## Point defects in crystals that contain oxygen: gap between filled and empty levels and outward shift of the neighbours

The following table holds calculated values. It gives the gap between filled and empty levels and outward shift of the neighbours for 12 point defects in crystals that contain oxygen. The calculations used PBE in the unnamed code.

| crystal | crystal structure | defect | gap between filled and empty levels (eV) | mean outward shift of neighbours (Å) |
|---|---|---|---|---|
| SiO2 | Pna2_1 | O vacancy (site 1 of 2), cell of 23 atoms | 5.46 | −0.3 |
| AlInO3 | R3m | Al-on-In antisite, cell of 35 atoms | 2.03 | −0.2 |
| TiO2 | C222_1 | O vacancy (site 1 of 3), cell of 35 atoms | 0.61 | −0.1 |
| LiAgO | P-42m | O vacancy (next to 2 Ag and 2 Li), cell of 23 atoms | 1.33 | −0.1 |
| Li2Mn3CdO8 | R-3m | Li vacancy, cell of 27 atoms | 0.00 | 0.0 |
| BaTiO3 | P4mm | Ba vacancy, cell of 39 atoms | 0.00 | 0.0 |
| LaHf2AgO6 | Pmn2_1 | Hf vacancy, cell of 39 atoms | 0.34 | 0.1 |
| LiInSnO4 | Pmc2_1 | In vacancy, cell of 27 atoms | 0.00 | 0.2 |
| YAlO3 | R32 | Al vacancy, cell of 39 atoms | 0.00 | 0.3 |
| Mg2GeSnO6 | R3 | Ge vacancy, cell of 39 atoms | 0.00 | 0.3 |
| V2Mn2O7 | C2/m | V vacancy, cell of 32 atoms | 0.64 | 0.3 |
| WMoO6 | P4mm | O vacancy (next to 1 Mo), cell of 31 atoms | 0.00 | 0.5 |

The O vacancy in WMoO6 has the largest outward shift of the neighbours in the table, at 0.5 Å. The O vacancy in SiO2 has the smallest, at −0.3 Å. Crystals with a larger outward shift of the neighbours mostly have a smaller gap between filled and empty levels. The V vacancy in V2Mn2O7 and the Li vacancy in Li2Mn3CdO8 go against this tendency. The outward shift of the neighbours of the V vacancy in V2Mn2O7 is larger, at 0.3 Å against 0.0 Å. Yet its gap between filled and empty levels is larger, at 0.64 eV against 0.00 eV.